**Results for point defects in crystals that contain lead: defect formation energy and gap between filled and empty levels**

We calculate the defect formation energy and gap between filled and empty levels of 9 point defects in crystals that contain lead with PBEsol, using GPAW, and collect the results in the table below.

```
crystal     crystal structure                                                                defect  defect formation energy (eV)  gap between filled and empty levels (eV)
Sn3PbO8                  Cmmm                            Sn vacancy (site 1 of 2), cell of 23 atoms                        12.403                                     0.000
TiSnPb2O6                I4mm                                      O interstitial, cell of 31 atoms                         3.581                                     0.116
PbCl2                    Pnma                            Cl vacancy (3-fold site), cell of 23 atoms                         3.186                                     0.430
Pb5SeS4                  R-3m                            Pb vacancy (site 1 of 3), cell of 29 atoms                         2.131                                     0.000
SnPb3Te4                Pm-3m                                          Pb vacancy, cell of 31 atoms                         1.836                                     0.000
CdPbTeSe                  R3m  Te vacancy, +3% biaxial strain in the (0001) plane, cell of 27 atoms                         1.764                                     0.018
Pb3Te2S                I4/mmm                   Pb vacancy (next to 4 S and 2 Te), cell of 29 atoms                         1.338                                     0.000
SnPb4TeSe4                R3m                     Te-on-Se antisite (site 3 of 4), cell of 30 atoms                         0.434                                     0.047
Pb2SeS                 P4/nmm                                    S-on-Se antisite, cell of 32 atoms                        -0.046                                     0.094
```

Comparing the defect formation energy with the gap between filled and empty levels, we see no consistent pattern. The protocol considers neutral defects only and references their energies to the pure elements for the exchanged atoms.